The rows hold 9 crystals that contain iron. Their maximum atomic spin moments are calculated values, obtained with PBEsol in GPAW. The mean atomic masses need no calculation. The formulas fix them.

\begin{tabular}{lrrr}
\hline
crystal & structure & mean atomic mass (u) & max. spin moment of an atom (μB) \\
\hline
MnFeCo3Pd3 & P4mm & 75.9 & 3.1 \\
FeCuPt2 & Pmmm & 127.4 & 3.1 \\
Fe2Co2Ni3Pd & Pmm2 & 64.0 & 2.9 \\
Mn2FeNi & P4/mmm & 56.1 & 2.7 \\
Fe2Ni5 & C2/m & 57.9 & 2.6 \\
FeCo & Cmm2 & 57.4 & 2.5 \\
Fe3Ni5 & Amm2 & 57.6 & 2.5 \\
Mn3Fe13 & P4/mmm & 55.7 & 2.3 \\
FeNi3B4 & Cm & 34.4 & 0.4 \\
\hline
\end{tabular}

Crystals with a higher mean atomic mass tend to have a larger maximum atomic spin moment. One exception is Fe3Ni5. Its mean atomic mass is higher than that of Mn2FeNi, 57.6 u against 56.1 u. Yet its maximum atomic spin moment is smaller, 2.5 μB against 2.7 μB.